# Computed mean nearest-neighbour distance and surface energy for films that contain gallium

Using MACE-MPA-0 in MACE, mean nearest-neighbour distance and surface energy were calculated for 10 films that contain gallium, and the table gives the results.

```
crystal           crystal structure    film  mean nearest-neighbour distance (Å)  surface energy (J/m²)
GaAlN2(010)                  Pmc2_1  16.5 Å                                1.893                   1.56
AlGa2N3(010)                   Imm2   9.5 Å                                1.894                   1.59
Ga3AsN2(100)                   Imm2   6.9 Å                                1.999                   0.54
AlGaAsN(11-20)                 P3m1  10.8 Å                                2.031                   0.17
GaAlP2(11-20)                  P3m1   7.8 Å                                2.333                   0.72
Ga2SbP(11-20)                  P3m1   6.1 Å                                2.429                   0.39
AlGa4As4P(100)                I-4m2   8.0 Å                                2.431                   0.60
AlGaInAs3(010)                 Imm2   8.2 Å                                2.502                   0.52
La2AlGa3Ni2(100)               Cmmm   8.5 Å                                2.583                   1.10
TaGaAs(001)                      C2  11.3 Å                                2.634                   1.22
```

Comparing the mean nearest-neighbour distance with the surface energy row by row gives no clear pattern.